Phonon-limited resistivity at 300 K and minimum optical phonon frequency of crystals of three elements

For 6 crystals of three elements, the phonon-limited resistivity at 300 K and minimum optical phonon frequency given here were calculated with PBEsol, using the unnamed plane-wave code.

```
crystal   structure  resistivity from phonons at 300 K (μΩ cm)  min. optical phonon at Γ (cm⁻¹)
HfNbC2       P4/mmm                                         19                           192.77
Al2CuIr     Heusler                                         13                           119.57
Ti3GeC2    P6_3/mmc                                         15                            85.89
CaPd2P2      I4/mmm                                         18                            79.78
InAg6Sn       Fm-3m                                          7                            67.18
SrGa2Pt3     P6/mmm                                         10                            48.82
```

Among these crystals, HfNbC2 has the highest minimum optical phonon frequency, at 192.77 cm⁻¹, and SrGa2Pt3 the lowest, at 48.82 cm⁻¹. Taken as a whole, the table shows a tendency for the phonon-limited resistivity at 300 K to be higher in crystals whose minimum optical phonon frequency is higher. For Al2CuIr (minimum optical phonon frequency 119.57 cm⁻¹, phonon-limited resistivity at 300 K 13 μΩ cm) and CaPd2P2 (minimum optical phonon frequency 79.78 cm⁻¹, phonon-limited resistivity at 300 K 18 μΩ cm), the tendency fails: the higher minimum optical phonon frequency belongs to Al2CuIr, yet its phonon-limited resistivity at 300 K is lower.